For 8 crystals of four elements, the effective hole mass, effective electron mass and minimum direct gap were calculated with revTPSS in VASP. The results are listed in the table below. The structures used here come from an earlier relaxation with LDA. No calculation is involved in the mean atomic mass, which follows from the composition given by the formula.

| crystal | hole mass (mₑ) | electron mass (mₑ) | mean atomic mass (u) | minimum direct gap (eV) |
|---|---|---|---|---|
| Mg2SiGeN4 (P2_1) | 1.59 | 0.299 | 25.67 | 3.75 |
| Lu2AlGaO6 (P-6m2) | 1.14 | 0.384 | 54.26 | 3.31 |
| Lu2GaBiO6 (P-6m2) | 0.91 | 0.555 | 72.46 | 2.93 |
| BaZr2PbO6 (Pm) | 0.66 | 0.681 | 62.30 | 3.58 |
| ZrTiGe2O6 (P4mm) | 0.61 | 0.418 | 38.03 | 2.39 |
| ZrTiGe2O6 (I4mm) | 0.59 | 0.414 | 38.03 | 2.48 |
| ZnCdHgTe3 (Imm2) | 0.12 | 0.053 | 126.86 | 0.59 |
| ZnCdHgSe3 (Imm2) | 0.11 | 0.044 | 102.55 | 0.38 |

In most of the table, where the effective hole mass is larger, the minimum direct gap is larger as well. Lu2AlGaO6 and BaZr2PbO6 run against this tendency. Although the effective hole mass of Lu2AlGaO6 is larger, 1.14 mₑ as against 0.66 mₑ, its minimum direct gap (3.31 eV) is smaller than that of BaZr2PbO6 (3.58 eV).